Runs in UPET with PET-OMAD-S gave the Young's modulus and elastic constant C44 of the 13 crystals of space group P4/mmm listed in the table.

```json
[
  {"crystal": "GaPt6Sb", "Young's modulus (GPa)": 150, "C44 (GPa)": 57.34},
  {"crystal": "Ge2Sn2TeSe3", "Young's modulus (GPa)": 61, "C44 (GPa)": 10.73},
  {"crystal": "TaNbN2", "Young's modulus (GPa)": 404, "C44 (GPa)": 110.68},
  {"crystal": "CuAg", "Young's modulus (GPa)": 114, "C44 (GPa)": 68.45},
  {"crystal": "Zn2CuAg", "Young's modulus (GPa)": 84, "C44 (GPa)": 74.08},
  {"crystal": "Ti2NbAl5", "Young's modulus (GPa)": 175, "C44 (GPa)": 89.12},
  {"crystal": "NbW3", "Young's modulus (GPa)": 261, "C44 (GPa)": 97.22},
  {"crystal": "NbAl2Ru3", "Young's modulus (GPa)": 293, "C44 (GPa)": 102.53},
  {"crystal": "Ba2NbInO6", "Young's modulus (GPa)": 203, "C44 (GPa)": 70.83},
  {"crystal": "TiAl", "Young's modulus (GPa)": 156, "C44 (GPa)": 109.61},
  {"crystal": "CsAu4Se3", "Young's modulus (GPa)": 28, "C44 (GPa)": 16.84},
  {"crystal": "TiMoC2", "Young's modulus (GPa)": 386, "C44 (GPa)": 118.72},
  {"crystal": "TaPt", "Young's modulus (GPa)": 310, "C44 (GPa)": 146.89}
]
```

A higher Young's modulus tended to go with a higher elastic constant C44 in this table. GaPt6Sb and Zn2CuAg were one exception. Although GaPt6Sb had the higher Young's modulus (150 GPa, against 84 GPa for Zn2CuAg), its elastic constant C44 of 57.34 GPa was lower than the 74.08 GPa of Zn2CuAg. At the top of the range for elastic constant C44 stood TaPt with 146.89 GPa, and at the bottom stood Ge2Sn2TeSe3 with 10.73 GPa.